## Density of states near the Fermi level and work function of single layers

Below are 14 single layers with their density of states near the Fermi level and work function. The values come from calculations with optB88-vdW, run in SIESTA 5.4.2. The structures come from an earlier relaxation with PBE+D3(BJ).

| crystal | DOS within 0.2 eV of the Fermi level (states/eV per atom) | work function (eV) |
|---|---|---|
| Nb2CS2 | 0.29 | 5.736 |
| La2PI2 | 0.36 | 4.549 |
| TiBr3 | 0.77 | 5.105 |
| TaS2 | 0.78 | 6.171 |
| TaNbS4 | 0.52 | 5.491 |
| Ca2FeClO3 | 0.38 | 4.994 |
| NbWSe4 | 0.59 | 5.694 |
| VWS4 | 0.52 | 5.955 |
| NbSbSe4 | 0.20 | 5.473 |
| Ti5AlI2 | 1.03 | 3.796 |
| TaFeSe4 | 0.28 | 5.068 |
| LaLuTe6 | 0.23 | 5.154 |
| Mo3Se4 | 0.62 | 5.032 |
| TiSnSe2S2 | 0.22 | 6.060 |

Knowing the density of states near the Fermi level does not help to predict the work function in this set. The largest value of the density of states near the Fermi level is 1.03 states/eV per atom, for Ti5AlI2. The smallest is 0.20 states/eV per atom, for NbSbSe4.